For 12 crystals of space group P-42_1m, the density and mean nearest-neighbour distance were calculated with MACE-MPA-0, using MACE. The table collects the results. Unlike the other columns, the mean atomic mass comes from the chemical formula, not from the calculations.

| crystal | mean atomic mass (u) | density (g/cm³) | mean nearest-neighbour distance (Å) |
|---|---|---|---|
| Y2Si3N4O3 | 30.51 | 4.224 | 1.8056 |
| MgAs2O6 | 30.02 | 4.839 | 1.8132 |
| NaGe5 | 64.36 | 4.894 | 2.5713 |
| YNbO4 | 40.97 | 4.987 | 2.0322 |
| TiRuO4 | 35.49 | 5.447 | 1.9689 |
| TiSnO4 | 38.43 | 5.498 | 1.9813 |
| YAgTe2 | 112.99 | 6.269 | 2.9372 |
| WO3 | 57.96 | 6.651 | 1.8709 |
| AgInTe2 | 119.47 | 6.686 | 2.8898 |
| HfTiO4 | 48.39 | 6.877 | 1.9876 |
| HfNbO4 | 55.90 | 7.378 | 2.0545 |
| HfSiO4 | 45.10 | 7.397 | 1.8432 |

There is a tendency for the mean atomic mass to be higher in crystals whose mean nearest-neighbour distance is larger. Compare YNbO4 with WO3: a larger mean nearest-neighbour distance for YNbO4 (2.0322 Å against 1.8709 Å) comes with a lower mean atomic mass (40.97 u against 57.96 u). Another exception: TiRuO4 has a larger mean nearest-neighbour distance than HfSiO4 (1.9689 Å against 1.8432 Å), yet its mean atomic mass is lower, 35.49 u compared with 45.10 u. The largest mean nearest-neighbour distance belongs to YAgTe2 (2.9372 Å), the smallest mean nearest-neighbour distance to Y2Si3N4O3 (1.8056 Å).